# The density and mean nearest-neighbour distance of crystals that contain iron as calculated

Calculations with EAM in LAMMPS 22 Jul 2025 supply the density and mean nearest-neighbour distance of 15 crystals that contain iron, and the table collects the results. The mean atomic mass requires no calculation of the crystal at all, since it follows from the formula.

```
crystal               density (g/cm³)  mean atomic mass (u)  mean nearest-neighbour distance (Å)
FePt2 (I4/mmm)                  18.31                 148.7                               2.6019
FeNi2W7 (Amm2)                  16.33                 146.0                               2.6311
FePdPt2 (I4/mmm)                16.55                 138.1                               2.6947
Fe3Co2Pt7 (P-4m2)               17.27                 137.6                               2.6264
Fe2Ni2PdPt3 (Pmmm)              14.94                 115.1                               2.5971
FeCoNi2Pd2Pt2 (Pmmm)            13.48                 104.4                               2.6048
Fe2Pt (P-3m1)                   13.81                 102.3                               2.5326
Fe2CoNi3Pt2 (Pmm2)              13.02                  92.1                               2.5039
FeAg (CsCl type)                 9.40                  81.9                               2.6585
FeCo2Ni4Pt (P-4m2)              11.10                  75.4                               2.4951
FeCu3 (P4/mmm)                   8.61                  61.6                               2.5497
Fe3Co4Ni5 (P4/mmm)               8.63                  58.1                               2.5057
Fe2Ni3 (I4/mmm)                  8.52                  57.6                               2.5040
FeNi (P2/m)                      8.42                  57.3                               2.5094
Fe3Co (Fm-3m)                    8.14                  56.6                               2.4668
```

A general trend links the two properties, in that a higher mean atomic mass usually comes with a larger mean nearest-neighbour distance. Compare FePt2 with FeAg: FePt2 has the higher mean atomic mass, 148.7 u against 81.9 u, while its mean nearest-neighbour distance of 2.6019 Å is smaller than the 2.6585 Å of FeAg. The mean nearest-neighbour distance ranges from 2.4668 Å for Fe3Co up to 2.6947 Å for FePdPt2, so these two crystals mark the smallest and the largest mean nearest-neighbour distance in the table.